# Table of maximum atomic spin moment and band gap on the k-point mesh for crystals of space group Cmcm

Calculations with PBE+U in VASP yield the maximum atomic spin moment and band gap on the k-point mesh for 16 crystals of space group Cmcm. These values make up the table. Zero stands for any gap under 0.1 eV.

| crystal | max. spin moment of an atom (μB) | gap on the k-point mesh (eV) |
|---|---|---|
| Ca3NiRu2O9 | 1.70 | 0.43 |
| KLi2FeO3 | 4.11 | 3.09 |
| RbLi2FeO3 | 4.10 | 3.01 |
| MnAg6O5 | 3.86 | 0.00 |
| K2Na4MnO5 | 3.15 | 0.73 |
| YCo2NiO6 | 2.72 | 0.00 |
| NbFeO3 | 3.70 | 0.00 |
| NiSO4 | 1.82 | 3.99 |
| MgVCuO4 | 0.00 | 1.40 |
| MnAg4AuO5 | 3.85 | 0.33 |
| NaVAg2F8 | 0.97 | 0.15 |
| MnSO4 | 4.67 | 4.05 |
| EuCo5As3 | 6.71 | 0.00 |
| MnMoO3F2 | 4.66 | 2.66 |
| CrCd2PO6 | 2.92 | 0.92 |
| TiMn2O5 | 3.89 | 0.00 |

Within this set, knowing the maximum atomic spin moment of a crystal says little about its band gap on the k-point mesh. A mean maximum atomic spin moment of 2.08 μB holds for the 3 crystals that contain nickel. The rest have a mean of 3.58 μB.

Calculations of this kind do not show whether all of these crystals can be made. Some of them exist only on paper.